# The maximum shift of a host atom, density of states near the Fermi level and outward shift of the neighbours of platinum vacancies, as calculated

The table below gives the maximum shift of a host atom, density of states near the Fermi level and outward shift of the neighbours of 8 platinum vacancies, as calculated with PBE+D3(BJ) in the unnamed plane-wave code.

| crystal | crystal structure | defect | max. shift of a host atom (Å) | DOS within 0.4 eV of the Fermi level (states/eV per atom) | mean outward shift of neighbours (Å) |
|---|---|---|---|---|---|
| TiPtS4 | P-3m1 | Pt vacancy, cell of 23 atoms | 0.631 | 0.391 | -0.13 |
| PtTeS | P-3m1 | Pt vacancy (next to 6 Te), cell of 23 atoms | 0.530 | 0.322 | -0.11 |
| TiPt3Se7S | Pm | Pt vacancy (next to 2 S and 4 Se), cell of 23 atoms | 0.544 | 0.357 | -0.06 |
| Pt3SnSe7S | Pm | Pt vacancy (next to 2 S and 4 Se), cell of 23 atoms | 0.530 | 0.333 | -0.02 |
| Pt2Se3S | P-3m1 | Pt vacancy (site 1 of 3), cell of 35 atoms | 0.123 | 0.305 | 0.03 |
| TaPt3Se6S2 | Pm | Pt vacancy (next to 2 S and 4 Se), cell of 35 atoms | 0.186 | 0.347 | 0.04 |
| PtSeS | P3m1 | Pt vacancy (site 3 of 4), cell of 35 atoms | 0.179 | 0.302 | 0.07 |
| Pt3Se4S2 | P3m1 | Pt vacancy (site 2 of 3), cell of 35 atoms | 0.172 | 0.315 | 0.10 |

A tendency can be seen for the outward shift of the neighbours to be smaller where the maximum shift of a host atom is larger. Against this tendency, the Pt vacancy in PtSeS has a larger maximum shift of a host atom than the Pt vacancy in Pt2Se3S (0.179 Å against 0.123 Å) and still a larger outward shift of the neighbours (0.07 Å against 0.03 Å). The outward shift of the neighbours ranges from -0.13 Å for the Pt vacancy in TiPtS4 to 0.10 Å for the Pt vacancy in Pt3Se4S2.